## Table of maximum gap near the Fermi level and substitution energy for point defects in crystals that contain magnesium

Here you'll find 7 point defects in crystals that contain magnesium. For each, the maximum gap near the Fermi level and substitution energy were calculated with r2SCAN in VASP.

```
crystal     crystal structure                      defect  max. gap near the Fermi level (eV)  substitution energy (eV)
BaMg2Bi2                P-3m1  Sb-doped, cell of 30 atoms                               1.093                    −0.393
KMgF3        cubic perovskite  Rb-doped, cell of 35 atoms                               8.338                     0.208
MgHfIn2O6               P-3m1  Sb-doped, cell of 40 atoms                               0.954                     3.863
MgSiP2                  I-42d   S-doped, cell of 40 atoms                               1.622                     0.409
MgZn2Cd2S5                R3m  Se-doped, cell of 40 atoms                               2.064                     0.445
Ba2MgP2                  Ibam   S-doped, cell of 30 atoms                               0.988                    −0.943
MgSe                rock salt  Te-doped, cell of 54 atoms                               2.277                     1.264
```

Sorting by maximum gap near the Fermi level doesn't bring the substitution energy into any clear order here. The substitution energy ranges from −0.943 eV for S-doped Ba2MgP2 up to 3.863 eV for Sb-doped MgHfIn2O6. All defects here are neutral. Their energies refer to atoms exchanged with the pure elements.